### The transverse speed of sound, elastic constant C33, longitudinal speed of sound and Poisson's ratio of crystals of space group R-3m that contain oxygen

The table below lists the calculated transverse speed of sound, elastic constant C33, longitudinal speed of sound and Poisson's ratio of 7 crystals of space group R-3m that contain oxygen, obtained with CHGNet 0.3.0 in the chgnet package.

| crystal | transverse speed of sound (km/s) | C33 (GPa) | longitudinal speed of sound (km/s) | Poisson's ratio |
|---|---|---|---|---|
| CdNiO2 | 1.7 | 174.69 | 4.5 | 0.4147 |
| Ni3Cu2SbO8 | 1.7 | 173.08 | 4.6 | 0.4178 |
| CoCu3Pd4O8 | 1.9 | 370.31 | 4.9 | 0.4170 |
| Co3CuPd4O8 | 1.9 | 328.44 | 5.1 | 0.4220 |
| Mn3Co2O5 | 2.4 | 163.47 | 5.3 | 0.3783 |
| HfGeO4 | 2.6 | 215.98 | 6.0 | 0.3840 |
| Li4Co3RuO8 | 2.8 | 140.64 | 5.5 | 0.3251 |

- Broadly, crystals with a higher longitudinal speed of sound also tend to have a higher transverse speed of sound.
- Not every crystal follows this pattern. Compare HfGeO4 and Li4Co3RuO8, whose longitudinal speed of sound values are 6.0 km/s and 5.5 km/s, respectively. Although the longitudinal speed of sound of HfGeO4 is higher, its transverse speed of sound (2.6 km/s) is lower than that of Li4Co3RuO8 (2.8 km/s).
- The 3 crystals that contain copper have a mean transverse speed of sound of 1.8 km/s, compared with 2.4 km/s for the rest.